Computed effective electron mass and formation energy of crystals of space group Immm that contain sulfur

This table gives calculated values of the effective electron mass and formation energy for 6 crystals of space group Immm that contain sulfur. The calculations used PBEsol and were carried out in VASP 6.6.1.

```
crystal    electron mass (mₑ)  formation energy (eV/atom)
MgPb2Se2S               0.200                     -0.7526
Mg5Zn2S7                0.475                     -1.2115
K2PtS2                  0.612                     -0.9670
MgPb2S3                 0.235                     -0.8054
NaLiCu2S2               0.416                     -0.6136
Sc2TeS2                 0.497                     -1.6989
```

The table shows a tendency for the effective electron mass to decrease as the formation energy increases, such that crystals with a higher formation energy mostly have a smaller effective electron mass. One deviation concerns K2PtS2 and Mg5Zn2S7. The formation energy is higher for K2PtS2, at -0.9670 eV/atom against -1.2115 eV/atom, but the effective electron mass of K2PtS2, 0.612 mₑ, is larger than that of Mg5Zn2S7, 0.475 mₑ. Of all the entries, NaLiCu2S2 shows the highest formation energy (-0.6136 eV/atom), while Sc2TeS2 shows the lowest formation energy (-1.6989 eV/atom).